Table of change in volume per atom and maximum gap near the Fermi level for point defects in crystals that contain gallium

Calculated values of change in volume per atom and maximum gap near the Fermi level for 11 point defects in crystals that contain gallium follow. All runs used PBEsol in VASP 6.6.1.

```
crystal     crystal structure                      defect  change in volume (%)  max. gap near the Fermi level (eV)
Al2GaInSb4                 Cm                    6.25% Te                   1.1                                0.32
Ga3InN4                Pmn2_1                    16.7% Sn                   5.5                                0.38
Ga4As3P                   R3m                    6.25% Zn                  -0.3                                0.60
Ba2TaGaO6               Fm-3m  La-doped, cell of 40 atoms                  -0.7                                3.94
GaIn2P3                 I-4m2   O-doped, cell of 30 atoms                  -2.5                                0.59
GaInO3                    R-3                    12.5% Pb                   3.3                                1.08
AlGaInAs3                Pmm2                    12.5% Zn                  -0.3                                0.43
GaAlP2                     Cm                      25% Ni                  -3.2                                0.74
Al3GaO6                    R3  Er-doped, cell of 40 atoms                   3.3                                2.33
Ga2AsP                    R3m   S-doped, cell of 32 atoms                   0.3                                0.57
Al2Ga3InP6               Pmm2                     8.33% S                  -0.1                                1.19
```

The maximum gap near the Fermi level does not follow the change in volume per atom in any clear way here.